**Computed band gap, mean nearest-neighbour distance and density of crystals that contain fluorine**

For 12 crystals that contain fluorine, we calculated the band gap, mean nearest-neighbour distance and density with LDA, using SIESTA. The results are given below. The mean atomic mass follows from the formula alone and does not depend on the calculations.

| crystal | structure | band gap (eV) | mean nearest-neighbour distance (Å) | mean atomic mass (u) | density (g/cm³) |
|---|---|---|---|---|---|
| MgF2 | fluorite | 6.3 | 2.11 | 20.77 | 3.56 |
| MgF2 | Pa-3 | 6.9 | 2.00 | 20.77 | 3.54 |
| KCuF3 | cubic perovskite | 0.0 | 2.13 | 31.93 | 4.36 |
| Ge2OF5 | C2/m | 3.1 | 1.84 | 32.03 | 4.84 |
| Li3Ag2F5 | I4/mmm | 0.0 | 1.99 | 33.16 | 5.54 |
| SrCaF4 | R-3m | 6.9 | 2.34 | 33.95 | 4.04 |
| SrF2 | fluorite | 6.9 | 2.46 | 41.87 | 4.54 |
| Cs2MgH2F2 | I4/mmm | 3.6 | 2.26 | 47.16 | 4.44 |
| NaBr2F | P4/mmm | 0.0 | 2.40 | 50.45 | 3.86 |
| MgPbF4 | P4/mmm | 3.5 | 2.25 | 51.25 | 6.58 |
| NaBiF4 | R-3m | 4.3 | 2.32 | 51.33 | 6.01 |
| SrCdAsF | P4/nmm | 1.0 | 2.59 | 73.49 | 6.27 |

Where the density is higher, the mean atomic mass is usually higher too. The trend does not hold for Ge2OF5 and NaBr2F. Although the density of Ge2OF5 is higher (4.84 g/cm³ compared with 3.86 g/cm³), its mean atomic mass is lower, at 32.03 u against 50.45 u.

The volume per atom of NaBr2F, 21.7 Å³, exceeds that of Ge2OF5, 11.0 Å³. This accounts for the lower density of NaBr2F, even though its atoms are heavier. The density spans from 3.54 g/cm³ for MgF2 (Pa-3) to 6.58 g/cm³ for MgPbF4.